Computed refractive index at 193 nm and transverse speed of sound of crystals that contain fluorine

I calculated the refractive index at 193 nm and transverse speed of sound of 6 crystals that contain fluorine with PBEsol in GPAW 26.7.0. The results are in the table.

| crystal | structure | refractive index at 193 nm | transverse speed of sound (km/s) |
|---|---|---|---|
| NaCdF3 | cubic perovskite | 1.48 | 2.2 |
| KCdF3 | cubic perovskite | 1.69 | 2.3 |
| CaF2 | fluorite | 1.69 | 3.6 |
| Ca4H7F | P-43m | 1.86 | 4.1 |
| Ca4H3F5 | P-43m | 1.89 | 3.8 |
| CsCdF3 | cubic perovskite | 1.93 | 2.2 |

The 3 crystals that contain calcium have a mean transverse speed of sound of 3.8 km/s. For the others the mean is 2.2 km/s. I see no clear link between the refractive index at 193 nm and the transverse speed of sound here.